### Table of substitution energy and distance to the site's neighbours for manganese-doped crystals

The table lists 9 manganese-doped crystals with their substitution energy and distance to the site's neighbours. Every value comes from my MACE-MPA-0 calculations in MACE.

| crystal | crystal structure | defect | substitution energy (eV) | mean distance to neighbours (Å) |
|---|---|---|---|---|
| TlCu2Te2 | I4/mmm | Mn-doped, cell of 25 atoms | -0.4 | 2.80 |
| Mo | bcc | Mn-doped, cell of 32 atoms | 0.3 | 2.72 |
| WMoSi2Ge2 | P4mm | Mn-doped, cell of 24 atoms | 0.2 | 2.64 |
| TiS | WC type | Mn-doped, cell of 36 atoms | 2.0 | 2.53 |
| Al6Co | I4/mmm | Mn-doped, cell of 35 atoms | 0.8 | 2.50 |
| Ru3OsB8 | Amm2 | Mn-doped, cell of 36 atoms | 0.1 | 2.17 |
| Sc3InN4 | Pmm2 | Mn-doped, +2% biaxial strain in the (001) plane, cell of 32 atoms | 3.7 | 2.15 |
| GaAlN2 | P3m1 | Mn-doped, cell of 48 atoms | 3.2 | 2.01 |
| V2N3 | P-3m1 | Mn-doped, cell of 35 atoms | 1.8 | 1.99 |

I get the largest distance to the site's neighbours for Mn-doped TlCu2Te2 (2.80 Å) and the smallest distance to the site's neighbours for Mn-doped V2N3 (1.99 Å). I see a general trend: a larger distance to the site's neighbours usually comes with a lower substitution energy. One case that goes against this is Mn-doped Mo and Mn-doped Ru3OsB8: Mn-doped Mo has the larger distance to the site's neighbours of the two (2.72 Å against 2.17 Å), yet its substitution energy of 0.3 eV is higher than the 0.1 eV of Mn-doped Ru3OsB8. I see this again for Mn-doped Sc3InN4 against Mn-doped V2N3. The values of 2.15 Å and 1.99 Å make Mn-doped Sc3InN4 the one with the larger distance to the site's neighbours, whereas its substitution energy, at 3.7 eV, is higher than the value for Mn-doped V2N3, 1.8 eV. Take Mn-doped Ru3OsB8 and Mn-doped Sc3InN4: the distance to the site's neighbours hardly differs (2.17 Å against 2.15 Å), while the substitution energy goes from 0.1 eV to 3.7 eV. I averaged the distance to the site's neighbours separately: 2.05 Å for the 3 crystals that contain nitrogen, and 2.56 Å for the rest.

All defects here are neutral. I computed their energies with atoms exchanged with the pure elements.